All values below come from mBJ calculations in VASP and give the effective electron mass, effective hole mass and minimum direct gap of 15 crystals of space group Cm. All structures were relaxed with PBEsol before these calculations.

| crystal | electron mass (mₑ) | hole mass (mₑ) | minimum direct gap (eV) |
|---|---|---|---|
| GaIn3Sb3As | 0.03 | 0.075 | 0.4 |
| Sc2Sn2Te4Se | 0.84 | 0.262 | 0.9 |
| Al5GaSb4P2 | 0.34 | 0.323 | 1.1 |
| AlIn2P3 | 0.33 | 0.373 | 2.3 |
| Mg2CdHgTe4 | 0.20 | 0.381 | 1.8 |
| Sc5AlGaN7 | 0.45 | 0.576 | 2.0 |
| YSc3InN5 | 0.47 | 0.721 | 2.1 |
| Al7GaN8 | 0.33 | 0.843 | 5.0 |
| ZrSiGeN4 | 0.28 | 0.871 | 1.2 |
| Mg3Zn5O8 | 0.39 | 1.296 | 3.3 |
| Sc2AlBiO6 | 1.12 | 1.401 | 3.0 |
| Y2Al3GaN6 | 0.38 | 1.579 | 3.8 |
| Mg2Al3GaO8 | 0.41 | 1.792 | 5.5 |
| Sc2GaInO6 | 0.54 | 2.748 | 5.4 |
| In2Cd3SnO8 | 0.29 | 4.934 | 2.0 |

Of all entries, GaIn3Sb3As shows the smallest minimum direct gap, 0.4 eV, and Mg2Al3GaO8 the largest minimum direct gap, 5.5 eV. Sorting by minimum direct gap roughly sorts by effective hole mass too: the larger the minimum direct gap, the larger the effective hole mass, on the whole. Exceptions exist, among them Al7GaN8 and In2Cd3SnO8. The minimum direct gap of Al7GaN8 is larger (5.0 eV versus 2.0 eV), while its effective hole mass is smaller (0.843 mₑ versus 4.934 mₑ). Compare also AlIn2P3 with ZrSiGeN4: the larger minimum direct gap belongs to AlIn2P3 at 2.3 eV, against 1.2 eV for ZrSiGeN4, yet AlIn2P3 has the smaller effective hole mass, 0.373 mₑ against 0.871 mₑ.